Below are band gaps for 15 crystals of four elements. The values come from AM05 calculations run in VASP. Before these calculations, all structures had been relaxed with PBE+D3(BJ). The mean atomic mass is not a calculated result. It follows from the formula.

```
crystal	band gap (eV)	mean atomic mass (u)
ZrHfTe2Se2 (Cm)	0.000	113.8
NbW3Se4S4 (Pm)	0.000	90.7
Re3MoSe3S5 (Pm)	0.000	87.6
W3MoSe3S5 (Pm)	0.833	87.1
WMoSe2S2 (P3m1)	0.620	83.6
WMoSe2S2 (P-6m2)	0.445	83.6
NbSn3Se4S4 (Pm)	0.000	74.4
NbMo3Se4S4 (Pm)	0.000	68.7
Nb3MoSe3S5 (Pm)	0.000	64.3
Al2B2SbN3 (Pmm2)	0.000	29.9
Al2B2AsN3 (Pmm2)	0.781	24.1
Al2B2PN3 (Pmm2)	0.974	18.6
LiGeH3O3 (Pna2_1)	3.548	16.3
LiSiH3O3 (Pna2_1)	4.607	10.8
LiH3CO3 (Pna2_1)	5.203	8.7
```

Al2B2PN3 0.974 eV, Al2B2AsN3 0.781 eV, Al2B2SbN3 0.000 eV. Down the group, the band gap falls at each step. As a rule, where the band gap is larger, the mean atomic mass is lower. Against the trend, W3MoSe3S5 has a larger band gap than Al2B2SbN3, 0.833 eV against 0.000 eV, and a mean atomic mass that is higher, 87.1 u against 29.9 u. Likewise, WMoSe2S2 (P3m1) does not follow the rule when set against Nb3MoSe3S5. Its band gap is larger (0.620 eV against 0.000 eV), but its mean atomic mass is higher (83.6 u against 64.3 u). Of the crystals listed, 3 contain hydrogen. For them the band gap averages 4.453 eV. The remaining crystals average 0.304 eV. Usually, AM05 gives band gaps smaller than those measured.